Volume per atom and formation energy in a set of crystals that contain tungsten

The following table gives calculated values for the volume per atom and formation energy of 10 crystals that contain tungsten. All values come from PET-OMat-S calculations performed in UPET 0.3.1.

| crystal | volume per atom (Å³) | formation energy (eV/atom) |
|---|---|---|
| VCrW2N4 (P2/m) | 9.4 | −0.5363 |
| HfWN2 (P4/mmm) | 11.0 | −0.8085 |
| Ta2Nb2WMoN6 (P-6) | 11.4 | −0.7977 |
| Ni4W (I4/m) | 11.7 | −0.1135 |
| RuWSi (P-62m) | 14.2 | −0.2366 |
| IrW (P4/nmm) | 15.4 | −0.1068 |
| CoCuW4 (R-3m) | 16.1 | 0.8841 |
| AuW3 (Fm-3m) | 16.6 | 0.5272 |
| Ag3W4 (Fmm2) | 16.7 | 0.3929 |
| Ta3W4Mo (Pm) | 17.2 | 0.0682 |

A higher formation energy is usually accompanied by a larger volume per atom in this table. Not every pair follows the trend. CoCuW4, whose formation energy is higher than that of Ta3W4Mo (0.8841 eV/atom versus 0.0682 eV/atom), has a volume per atom of 16.1 Å³, which is smaller than the 17.2 Å³ found for Ta3W4Mo. For the 3 crystals that contain nitrogen, the volume per atom averages 10.6 Å³. The other crystals have a mean value of 15.4 Å³.